# Summary of longitudinal speed of sound, minimum optical phonon frequency and elastic constant C11 for crystals of three elements

Calculations with PET-MAD-S 1.6 in UPET gave the longitudinal speed of sound, minimum optical phonon frequency and elastic constant C11 listed here for 16 crystals of three elements.

| crystal | structure | longitudinal speed of sound (km/s) | min. optical phonon at Γ (cm⁻¹) | C11 (GPa) |
|---|---|---|---|---|
| AgAuSn2 | P-3m1 | 3.1 | 63 | 89 |
| LuIn2Ge | P4/mmm | 3.4 | -43 | 120 |
| Cu4SbAs | P4mm | 4.0 | 53 | 142 |
| GaInF6 | R-3 | 4.0 | 138 | 69 |
| TaWGe | P3m1 | 4.4 | 85 | 244 |
| Ti2AlAg | P3m1 | 4.6 | 63 | 104 |
| Sc2CuAg | P4mm | 4.6 | 117 | 102 |
| Li4IN | R-3m | 4.8 | 108 | 69 |
| Al3Pd4Sn | R3 | 5.0 | 101 | 215 |
| Y4GaN5 | R3m | 5.8 | 48 | 174 |
| LiNbO3 | R3c | 6.4 | 159 | 194 |
| Al3CuRu2 | P4/mmm | 6.4 | 120 | 272 |
| TiAl2Cu | P4/mmm | 6.6 | 167 | 196 |
| Hf2TiC3 | I4/mmm | 6.6 | 125 | 453 |
| Ti2Si3C5 | R3m | 9.7 | 103 | 369 |
| AlB6P7 | R3m | 10.3 | 87 | 313 |

AlB6P7 had the highest longitudinal speed of sound, 10.3 km/s, and AgAuSn2 the lowest, 3.1 km/s. Crystals with a higher elastic constant C11 mostly had a higher longitudinal speed of sound as well.

LuIn2Ge and Li4IN went against this. LuIn2Ge had the higher elastic constant C11, 120 GPa against 69 GPa, but its longitudinal speed of sound, 3.4 km/s, was lower than the 4.8 km/s of Li4IN. For the crystals that contain silver, 3 in all, the mean longitudinal speed of sound came to 4.1 km/s. The others averaged 6.0 km/s.

Where the table showed a negative phonon frequency, this stood for an imaginary frequency, and the structure was therefore not stable in this form.